For 9 crystals of space group Cmmm, the volume per atom and density were computed with PBE using VASP 6.6.1, and the results are collected in the following table. Mean atomic masses were derived from the formulas and are not outputs of the calculations.

```
crystal  volume per atom (Å³)  density (g/cm³)  mean atomic mass (u)
Cs                     135.20             1.63                 132.9
KZrF4                   19.02             3.00                  34.4
Al2GaP3                 18.60             3.22                  36.1
TiB4                     8.33             3.63                  18.2
GeP4                    17.90             3.65                  39.3
AgSi2                   24.76             3.67                  54.7
Mg2CdO3                 12.56             4.61                  34.8
PrYSe3                  31.45             4.93                  93.3
SiSe4                   23.05             4.96                  68.8
```

Of the crystals listed, Cs has the largest volume per atom, 135.20 Å³, and TiB4 has the smallest volume per atom, 8.33 Å³. In general, the mean atomic mass is higher where the volume per atom is larger. Compare KZrF4 and GeP4: the volume per atom is larger for KZrF4 (19.02 Å³ against 17.90 Å³), whereas the mean atomic mass of KZrF4 is lower (34.4 u against 39.3 u). This does not follow the tendency.